### Crystals of space group Cm: longitudinal speed of sound, density, Poisson's ratio and Debye temperature

Tabulated are calculated longitudinal speed of sound, density, Poisson's ratio and Debye temperature (MACE-MPA-0, MACE 0.3.16) for 9 crystals of space group Cm.

```
crystal     longitudinal speed of sound (km/s)  density (g/cm³)  Poisson's ratio  elastic Debye temperature (K)
AlGa2InSe6                                 3.7              5.1            0.325                            216
AlGaInSb3                                  3.9              5.0            0.294                            221
GaIn5As2N4                                 4.6              6.3            0.343                            285
Si2Ge3Sn                                   4.8              4.5            0.296                            296
MgZn2CdO4                                  5.4              5.1            0.369                            345
MgZn6CdO8                                  5.6              5.3            0.365                            366
GaIn2N3                                    5.6              6.5            0.286                            419
Mg2Zn3O5                                   6.5              4.4            0.341                            459
V3MnAl2B4                                  9.2              5.1            0.244                            820
```

The density ranges from 4.4 g/cm³ for Mg2Zn3O5 to 6.5 g/cm³ for GaIn2N3. Sorting by density reveals no consistent pattern in the Poisson's ratio. A mean density of 5.7 g/cm³ holds for the 4 crystals that contain indium, compared with 4.9 g/cm³ for the others.